This table shows the density of states near the Fermi level and maximum shift of a host atom of 7 point defects in crystals that contain copper. None of the values is measured: all were calculated in CP2K 2026.2 with LDA.

```
crystal	crystal structure	defect	DOS within 0.4 eV of the Fermi level (states/eV per atom)	max. shift of a host atom (Å)
Mg3CuO4	Pm-3m	Cu vacancy, cell of 31 atoms	0.154	0.2
CaCuP	P6_3/mmc	Cu-on-P antisite, cell of 24 atoms	0.249	0.1
Cu3Sn	P6_3/mmc	Cu vacancy, cell of 23 atoms	0.276	0.1
Al2Cu	antifluorite	C interstitial, cell of 25 atoms	0.287	0.4
CuAsS	Pnma	As vacancy, cell of 23 atoms	0.302	0.4
TiAl4Cu	I-4m2	N interstitial, cell of 25 atoms	0.425	0.2
CdCu3S4	P3m1	S vacancy (site 4 of 4), cell of 31 atoms	0.543	0.6
```

Crystals with a larger maximum shift of a host atom tend to have a higher density of states near the Fermi level as well. An exception is the Cu vacancy in Mg3CuO4. Its maximum shift of a host atom (0.2 Å) is larger than that of the Cu vacancy in Cu3Sn (0.1 Å), while its density of states near the Fermi level (0.154 states/eV per atom) is lower than that of the Cu vacancy in Cu3Sn (0.276 states/eV per atom). A further exception is the C interstitial in Al2Cu compared with the N interstitial in TiAl4Cu: its maximum shift of a host atom is larger (0.4 Å against 0.2 Å), yet its density of states near the Fermi level is lower (0.287 states/eV per atom against 0.425 states/eV per atom). Of all the crystals listed, the S vacancy in CdCu3S4 has the highest density of states near the Fermi level, at 0.543 states/eV per atom. The lowest density of states near the Fermi level belongs to the Cu vacancy in Mg3CuO4, at 0.154 states/eV per atom.